Here the calculated band gaps are shown for 9 crystals of space group P-4m2. The values come from LDA calculations carried out in PySCF 2.15.1. The crystal structures used here were relaxed beforehand with PBE+D3(BJ). The mean atomic mass follows from the formula of each crystal, so it is known before any calculation is run.

```json
[
  {"crystal": "Bi2SCl2O", "mean atomic mass (u)": 89.49, "band gap (eV)": 0.939},
  {"crystal": "YCuTe2", "mean atomic mass (u)": 101.91, "band gap (eV)": 0.000},
  {"crystal": "Bi2SBr2O", "mean atomic mass (u)": 104.30, "band gap (eV)": 0.904},
  {"crystal": "InCuTe2", "mean atomic mass (u)": 108.39, "band gap (eV)": 0.000},
  {"crystal": "CuSbTe2", "mean atomic mass (u)": 110.13, "band gap (eV)": 0.000},
  {"crystal": "Bi2SI2O", "mean atomic mass (u)": 119.97, "band gap (eV)": 0.979},
  {"crystal": "HgICl", "mean atomic mass (u)": 120.98, "band gap (eV)": 0.602},
  {"crystal": "CuBiTe2", "mean atomic mass (u)": 131.93, "band gap (eV)": 0.000},
  {"crystal": "HgIBr", "mean atomic mass (u)": 135.80, "band gap (eV)": 0.731}
]
```

In this table, the mean atomic mass and the band gap show no clear relation to each other.

It should be kept in mind that some of these crystals exist only on paper, and calculations of this kind cannot show whether all of them can be made.